## Results for point defects in crystals that contain aluminium: change in volume per atom, distance to the site's neighbours and maximum gap near the Fermi level

For 15 point defects in crystals that contain aluminium, the change in volume per atom, distance to the site's neighbours and maximum gap near the Fermi level were calculated with PBEsol using VASP, and the results are given below.

```
crystal,crystal structure,defect,change in volume (%),mean distance to neighbours (Å),max. gap near the Fermi level (eV)
Al2SbAs,R3m,"Se-doped, cell of 28 atoms",-1.814,2.550,0.8
Sc2AlIn3N6,P3m1,"Ti-doped, cell of 36 atoms",-1.029,2.154,0.7
Sc2AlIn2N5,R3m,16.7% Sn,-0.060,2.220,0.9
AlGa2N3,P3m1,"O-doped, +4.5% biaxial strain in the (0001) plane, cell of 24 atoms",0.389,2.052,1.4
Al4GaSb3P2,R3m,"Ge-doped, cell of 30 atoms",0.460,2.484,0.4
Al2SbP,P3m1,25% Si,0.585,2.419,0.4
AlGaAg2O4,P-3m1,"Ge-doped, cell of 32 atoms",0.966,1.931,0.7
Al4Ga2As5P,Cm,"Sb-doped, cell of 36 atoms",1.429,2.592,0.9
AlAgS2,I-42d,"Te-doped, cell of 32 atoms",2.339,2.642,1.6
GaAl3N4,P-42m,"Pb-doped, −3% biaxial strain in the (001) plane, cell of 32 atoms",2.346,2.219,1.9
ScAl2N3,Immm,"Sn-doped, cell of 30 atoms",2.707,2.168,1.5
Sc2Al2InN5,C2/m,"S-doped, cell of 30 atoms",4.072,2.422,1.7
MgAl2C2,P-3m1,8.33% P,4.461,2.363,1.6
AlBN2,P-4m2,"Pb-doped, cell of 32 atoms",4.620,2.145,2.2
Al2AsPO8,I-4,"Cd-doped, cell of 24 atoms",6.142,2.126,4.0
```

Of all entries, Cd-doped Al2AsPO8 has the largest change in volume per atom, at 6.142 %, and Se-doped Al2SbAs the smallest, at -1.814 %. The maximum gap near the Fermi level and the change in volume per atom largely increase together: the larger the change in volume per atom, the larger the maximum gap near the Fermi level in most cases. One deviation is found for Ge-doped Al4GaSb3P2 and Se-doped Al2SbAs. The change in volume per atom is 0.460 % for Ge-doped Al4GaSb3P2 and -1.814 % for Se-doped Al2SbAs, while the maximum gap near the Fermi level is 0.4 eV and 0.8 eV, so the maximum gap near the Fermi level of Ge-doped Al4GaSb3P2 is smaller despite its larger change in volume per atom. Another exception is given by Al2SbP with 25% Si and Sc2AlIn2N5 with 16.7% Sn. Although the change in volume per atom of Al2SbP with 25% Si is larger than that of Sc2AlIn2N5 with 16.7% Sn (0.585 % against -0.060 %), the maximum gap near the Fermi level of Al2SbP with 25% Si is smaller (0.4 eV against 0.9 eV). When the table is divided into the 3 crystals that contain antimony and the rest, mean values of the change in volume per atom of -0.256 % and 2.365 % are found.